Calculated density and formation energy for crystals of space group C2/c that contain carbon

I ran PET-OMAD-S calculations in UPET for 9 crystals of space group C2/c that contain carbon, and the table gives the resulting density and formation energy.

```
crystal,density (g/cm³),formation energy (eV/atom)
Hf4CN3,13.76,-1.761
TaNbC2,11.25,-0.664
Zr2HfCN2,9.29,-1.687
Ti3CN2,5.37,-1.667
SrTe2C2N2,4.07,-0.106
BaC2,3.94,0.153
SrSe2C2N2,3.51,-0.312
Si5C3,2.90,0.108
SrC2S2N2,2.60,-0.472
```

There was a general tendency for a higher formation energy to go with a lower density. One exception was BaC2: its formation energy was higher than that of SrC2S2N2 (0.153 eV/atom against -0.472 eV/atom), yet its density was higher (3.94 g/cm³ against 2.60 g/cm³).